**Computed outward shift of the neighbours and maximum shift of a host atom for a set of point defects in crystals that contain oxygen**

The table lists the outward shift of the neighbours and maximum shift of a host atom of 6 point defects in crystals that contain oxygen, calculated with PET-OMat-S+D3(BJ) in UPET.

```
crystal    crystal structure                                                                defect  mean outward shift of neighbours (Å)  max. shift of a host atom (Å)
WMoO4                  P-6m2                                          Mo vacancy, cell of 23 atoms                                 0.073                          0.114
ZnCdW2O8                  P2                             W vacancy (6-fold site), cell of 23 atoms                                 0.218                          0.414
Al2GaInO6                 R3                            Al vacancy (site 2 of 2), cell of 39 atoms                                 0.251                          0.386
Si4SN4O                   Cm                            Si vacancy (4-fold site), cell of 29 atoms                                 0.108                          0.328
Mg2ZnO3                P-3m1  Zn vacancy, +3% biaxial strain in the (0001) plane, cell of 23 atoms                                 0.096                          0.101
LiRuBi2O6                 R3                            Bi vacancy (site 1 of 2), cell of 29 atoms                                 0.236                          0.678
```

The maximum shift of a host atom ranges from 0.101 Å for the Zn vacancy in Mg2ZnO3 to 0.678 Å for the Bi vacancy in LiRuBi2O6. The outward shift of the neighbours and the maximum shift of a host atom broadly increase together across the table. An exception is the Al vacancy in Al2GaInO6. With a larger outward shift of the neighbours than the W vacancy in ZnCdW2O8 (0.251 Å and 0.218 Å), it has the smaller maximum shift of a host atom (0.386 Å and 0.414 Å).